### Computed band gap and effective hole mass of crystals of space group R3

This table collects calculated band gap and effective hole mass for 12 crystals of space group R3. The method throughout is PBE, and the program is GPAW. Before these calculations, the structures had been relaxed with another method, PBEsol.

| crystal | band gap (eV) | hole mass (mₑ) |
|---|---|---|
| HfZn2GeO6 | 3.13 | 3.485 |
| NaLiNb2O6 | 3.16 | 2.682 |
| NaLiTaNbO6 | 3.16 | 2.314 |
| MgCdGe2O6 | 2.48 | 2.206 |
| Li2TiMoO6 | 3.16 | 1.976 |
| TaNbAg2O6 | 1.64 | 1.749 |
| LiNb2HO6 | 3.01 | 1.748 |
| Li2MoSnO6 | 2.20 | 1.725 |
| ScAlGa2S6 | 1.53 | 0.889 |
| Al2GaInS6 | 1.69 | 0.649 |
| AlGa3S6 | 1.13 | 0.579 |
| SiGeSn2O6 | 2.03 | 0.488 |

Although the effective hole mass of TaNbAg2O6 (1.749 mₑ) is close to that of LiNb2HO6 (1.748 mₑ), their band gaps are well apart, at 1.64 eV and 3.01 eV. The effective hole mass and the band gap tend to go together here. Where the effective hole mass is larger, the band gap is mostly larger as well.

One exception is ScAlGa2S6. Its effective hole mass is larger than that of SiGeSn2O6 (0.889 mₑ against 0.488 mₑ), yet its band gap is smaller (1.53 eV against 2.03 eV). Another case that does not follow the tendency involves HfZn2GeO6 and NaLiTaNbO6. With 3.485 mₑ, the effective hole mass of HfZn2GeO6 is larger than the 2.314 mₑ of NaLiTaNbO6, while the band gap of HfZn2GeO6 is smaller, 3.13 eV against 3.16 eV. Averaged over the 3 crystals that contain gallium, the band gap is 1.45 eV, compared with 2.66 eV for the rest.